Notes on maximum zone-centre phonon frequency without LO shift, lattice parameter a, minimum optical phonon frequency and minimum direct gap in crystals with the cubic perovskite structure

The table lists maximum zone-centre phonon frequency without LO shift, lattice parameter a, minimum optical phonon frequency and minimum direct gap for 13 crystals with the cubic perovskite structure, all calculated with LAK in VASP.

```json
[
  {"crystal": "SrHfSe3", "max. phonon at Γ, no LO shift (cm⁻¹)": 211.7, "a (Å)": 5.23, "min. optical phonon at Γ (cm⁻¹)": -68.50, "minimum direct gap (eV)": 1.439},
  {"crystal": "SrHfS3", "max. phonon at Γ, no LO shift (cm⁻¹)": 341.8, "a (Å)": 4.98, "min. optical phonon at Γ (cm⁻¹)": -71.29, "minimum direct gap (eV)": 1.874},
  {"crystal": "AgNbO3", "max. phonon at Γ, no LO shift (cm⁻¹)": 473.9, "a (Å)": 4.00, "min. optical phonon at Γ (cm⁻¹)": -256.23, "minimum direct gap (eV)": 2.074},
  {"crystal": "PbTiO3", "max. phonon at Γ, no LO shift (cm⁻¹)": 491.1, "a (Å)": 3.97, "min. optical phonon at Γ (cm⁻¹)": -170.08, "minimum direct gap (eV)": 2.202},
  {"crystal": "PbZrO3", "max. phonon at Γ, no LO shift (cm⁻¹)": 524.0, "a (Å)": 4.19, "min. optical phonon at Γ (cm⁻¹)": -129.88, "minimum direct gap (eV)": 3.023},
  {"crystal": "LiNbO3", "max. phonon at Γ, no LO shift (cm⁻¹)": 535.5, "a (Å)": 3.96, "min. optical phonon at Γ (cm⁻¹)": -237.74, "minimum direct gap (eV)": 3.088},
  {"crystal": "SrTiO3", "max. phonon at Γ, no LO shift (cm⁻¹)": 536.1, "a (Å)": 3.94, "min. optical phonon at Γ (cm⁻¹)": -97.58, "minimum direct gap (eV)": 2.820},
  {"crystal": "SrZrO3", "max. phonon at Γ, no LO shift (cm⁻¹)": 545.5, "a (Å)": 4.18, "min. optical phonon at Γ (cm⁻¹)": -54.94, "minimum direct gap (eV)": 4.351},
  {"crystal": "HfPbO3", "max. phonon at Γ, no LO shift (cm⁻¹)": 551.8, "a (Å)": 4.15, "min. optical phonon at Γ (cm⁻¹)": -108.61, "minimum direct gap (eV)": 3.111},
  {"crystal": "TiGeO3", "max. phonon at Γ, no LO shift (cm⁻¹)": 555.9, "a (Å)": 3.90, "min. optical phonon at Γ (cm⁻¹)": -249.49, "minimum direct gap (eV)": 2.616},
  {"crystal": "SrHfO3", "max. phonon at Γ, no LO shift (cm⁻¹)": 576.6, "a (Å)": 4.13, "min. optical phonon at Γ (cm⁻¹)": 45.68, "minimum direct gap (eV)": 4.902},
  {"crystal": "LaAlO3", "max. phonon at Γ, no LO shift (cm⁻¹)": 655.5, "a (Å)": 3.81, "min. optical phonon at Γ (cm⁻¹)": 168.15, "minimum direct gap (eV)": 4.280},
  {"crystal": "SnPbO3", "max. phonon at Γ, no LO shift (cm⁻¹)": 662.4, "a (Å)": 4.10, "min. optical phonon at Γ (cm⁻¹)": -103.57, "minimum direct gap (eV)": 3.458}
]
```

The minimum direct gap broadly follows the maximum zone-centre phonon frequency without LO shift: a higher maximum zone-centre phonon frequency without LO shift usually comes with a larger minimum direct gap. The trend fails for TiGeO3 and LiNbO3. Although the maximum zone-centre phonon frequency without LO shift of TiGeO3 is higher (555.9 cm⁻¹, against 535.5 cm⁻¹), its minimum direct gap is smaller, at 2.616 eV against 3.088 eV. SrHfO3 has the largest minimum direct gap, at 4.902 eV. SrHfSe3 has the smallest, at 1.439 eV.

Negative values in the phonon table stand for imaginary frequencies. These show that the structure is not stable in this form.